Below you'll find the net spin moments per atom of 11 crystals of three elements. Everything was calculated in SIESTA 5.4.2 at the LDA level. The geometries come from an earlier relaxation with PBE+D3(BJ). The mean atomic mass follows directly from the chemical formula, so no calculation was needed for it.

```
crystal            net moment per atom (μB)  mean atomic mass (u)
CuSnO2 (Imma)                         0.000                 53.56
V3WS8 (Imm2)                          0.082                 49.43
VSn3S8 (P2/m)                         0.058                 55.30
Co5SbO12 (C2/m)                       0.164                 33.80
LiRu3S6 (P-3m1)                       0.000                 50.25
Ni3CuI8 (C2/m)                        0.401                104.57
VMn3O8 (R-3m)                         0.791                 28.65
VSbSe4 (P6_3/mmc)                     0.175                 81.43
CrGeTe3 (R-3)                         0.598                101.49
TaReS4 (P-6m2)                        0.000                 82.57
Ti3VS8 (P2/m)                         0.033                 37.59
```

Between net spin moment per atom and mean atomic mass there's no clear relation in this table.